# Calculated minimum direct gaps of crystals that contain selenium

Calculations with mBJ in VASP 6.6.1 supply the minimum direct gaps of the 10 crystals that contain selenium gathered in the following table. Structural relaxation preceded these calculations and was done with PBE+D3(BJ). As for the mean atomic mass, it follows from the formula and involves no calculation.

\begin{tabular}{lrrr}
\hline
crystal & structure & mean atomic mass (u) & minimum direct gap (eV) \\
\hline
HfSe2 & CdI2 type & 112 & 1.99 \\
MoSe2 & P6\_3/mmc & 85 & 1.46 \\
Mo4SeS7 & Pm & 57 & 1.44 \\
WMoSe2S2 & Cm & 84 & 1.40 \\
ZrSe2 & CdI2 type & 83 & 1.25 \\
W3MoSe6S2 & Pm & 99 & 1.24 \\
W3MoSe8 & Pmm2 & 107 & 1.18 \\
Sb2Se3 & Pnma & 96 & 1.17 \\
ZrHf3Se8 & P2/m & 105 & 0.92 \\
As2Te2Se & R3m & 97 & 0.15 \\
\hline
\end{tabular}

With 1.99 eV, HfSe2 has the largest minimum direct gap in the table, and As2Te2Se has the smallest, at 0.15 eV. Across these crystals, the minimum direct gap does not follow the mean atomic mass in any evident way. Sb2Se3 and As2Te2Se have nearly the same mean atomic mass (96 u and 97 u) but clearly different minimum direct gaps (1.17 eV and 0.15 eV).